The following table summarises calculated band gap and volume per atom for 11 crystals of three elements, obtained with HSE06+D3 in VASP. Of the quantities in the table, the mean atomic mass is the one that follows from the formula rather than from a calculation.

| crystal | band gap (eV) | mean atomic mass (u) | volume per atom (Å³) |
|---|---|---|---|
| Sb2Te2Se (R-3m) | 0.30 | 116 | 30.40 |
| Sb2TeSe2 (R3m) | 0.65 | 106 | 28.53 |
| ZrSeS (P2/m) | 1.15 | 67 | 24.64 |
| In8SeS7 (R3m) | 1.66 | 76 | 27.48 |
| Pt3SnS8 (P-3m1) | 1.73 | 80 | 19.93 |
| Cu2GeCl6 (R-3) | 2.10 | 46 | 22.16 |
| MgAl2Se4 (R-3m) | 2.15 | 56 | 24.07 |
| H4C8N (P-1) | 2.18 | 9 | 10.54 |
| MgSc2Se4 (R-3m) | 2.38 | 61 | 27.73 |
| H27C17S (P-1) | 3.56 | 6 | 8.19 |
| SeCO (R3m) | 5.30 | 36 | 25.63 |

In these crystals, a higher mean atomic mass generally goes along with a larger volume per atom. Comparing Pt3SnS8 with SeCO shows a departure from the tendency: Pt3SnS8 has the higher mean atomic mass (80 u versus 36 u) but the smaller volume per atom (19.93 Å³ versus 25.63 Å³). The 7 crystals that contain selenium have a mean volume per atom of 26.93 Å³, while the mean for the remaining crystals is 15.21 Å³.